## Crystals that contain carbon, calculated density and volume per atom

The table lists density and volume per atom for 11 crystals that contain carbon. All values were calculated at the LAK level with VASP.

```
crystal,structure,density (g/cm³),volume per atom (Å³)
La2H2C,I-4m2,3.6,27.00
Hf5Al2C3,R-3m,10.2,15.99
Nb2C,CdI2 type,7.5,14.51
Ta2SiC,R-3m,11.7,14.26
Nb6C5,C2/m,7.3,12.72
Ti3GeC2,P6_3/mmc,5.3,12.61
AlW3C2,P6_3/mmc,13.2,12.59
TiTa3C4,Cmmm,11.9,11.12
W6C5,C2/m,15.9,11.05
SiC,P6_3mc,3.2,10.40
TiC,rock salt,4.8,10.38
```

W6C5 has the highest density here (15.9 g/cm³). SiC has the lowest (3.2 g/cm³). Sorting by volume per atom does not bring any clear order into the density.

Mean atomic mass divided by volume per atom gives the density. In u and Å³, this ratio still needs a factor of 1.6605. The result is then in g/cm³. Ti3GeC2 and AlW3C2 have nearly the same volume per atom, 12.61 Å³ and 12.59 Å³. Their density differs clearly: 5.3 g/cm³ against 13.2 g/cm³.